**Table of mean nearest-neighbour distance and minimum direct gap for films with (110) faces**

We list 15 films with (110) faces in the table below. Each row shows the mean nearest-neighbour distance and minimum direct gap of one crystal. These values were computed with PBE+D3(BJ) in CP2K 2026.2.

| crystal | crystal structure | film | mean nearest-neighbour distance (Å) | minimum direct gap (eV) |
|---|---|---|---|---|
| ZnCdTe2(110) | I-42d | 11.1 Å | 2.67 | 1.586 |
| LiGaO2(110) | P4/mmm | 6.4 Å | 1.93 | 0.944 |
| KF(110) | rock salt | 7.5 Å | 2.57 | 4.622 |
| ZnCdTeS(110) | – | 9 Å, S at the surface | 2.47 | 1.070 |
| CuI(110) | zinc blende | 6.3 Å | 2.57 | 1.276 |
| InP(110) | zinc blende | 12.6 Å | 2.55 | 1.055 |
| SiO2(110) | rutile | 5.9 Å | 1.70 | 4.028 |
| AlAs(110) | zinc blende | 8.1 Å | 2.45 | 1.709 |
| RbKIBr(110) | P4/mmm | 10.6 Å | 3.45 | 4.093 |
| LiCl(110) | rock salt | 3.6 Å | 2.32 | 5.209 |
| InAs(110) | zinc blende | 8.6 Å | 2.65 | 0.811 |
| Hg2TeSe(110) | Pmc2_1 | 7.8 Å | 2.68 | 0.660 |
| Ga5As2P3(110) | – | 10 Å, As at the surface | 2.36 | 1.438 |
| ZnCdTeSe(110) | – | 9 Å, Se at the surface | 2.55 | 1.271 |
| GaP(110) | – | 10 Å, P at the surface | 2.34 | 1.747 |

RbKIBr(110) has the largest mean nearest-neighbour distance in the table, at 3.45 Å. SiO2(110) has the smallest, at 1.70 Å. Sorting these crystals by minimum direct gap gives no clear pattern in the mean nearest-neighbour distance. SiO2(110) and RbKIBr(110) have nearly the same minimum direct gap, 4.028 eV and 4.093 eV. Their mean nearest-neighbour distance differs clearly, with 1.70 Å against 3.45 Å.